### The distance to the site's neighbours, substitution energy and change in volume per atom of indium-doped crystals

None of the values in this table are measured. The distance to the site's neighbours, substitution energy and change in volume per atom of these 6 indium-doped crystals come from PET-MAD-S 1.6 calculations carried out in UPET 0.3.1.

\begin{tabular}{lrrrrr}
\hline
crystal & crystal structure & defect & mean distance to neighbours (Å) & substitution energy (eV) & change in volume (\%) \\
\hline
Ta6SnPb & Pm-3 & In-doped, cell of 32 atoms & 2.940 & -0.633 & -0.376 \\
ZnCd3S4 & P-43m & In-doped, cell of 32 atoms & 2.500 & 0.476 & 0.215 \\
BaAl4 & I4/mmm & In-doped, −1.5\% biaxial strain in the (001) plane, cell of 25 atoms & 2.789 & -0.102 & 0.852 \\
AlRu & CsCl type & In-doped, cell of 32 atoms & 2.752 & 1.028 & 1.990 \\
SiGe7 & P3m1 & In-doped, cell of 32 atoms & 2.559 & 0.366 & 2.019 \\
MgZnO2 & Cm & In-doped, cell of 24 atoms & 2.090 & 3.796 & 2.904 \\
\hline
\end{tabular}

The substitution energy runs from -0.633 eV for In-doped Ta6SnPb up to 3.796 eV for In-doped MgZnO2. In most cases, going to a crystal with a higher substitution energy brings a smaller distance to the site's neighbours. In-doped AlRu and In-doped ZnCd3S4 run against this: In-doped AlRu has the higher substitution energy (1.028 eV against 0.476 eV), yet its distance to the site's neighbours is larger (2.752 Å against 2.500 Å).

Each defect is taken as neutral, and any atom added or removed is exchanged with the pure element.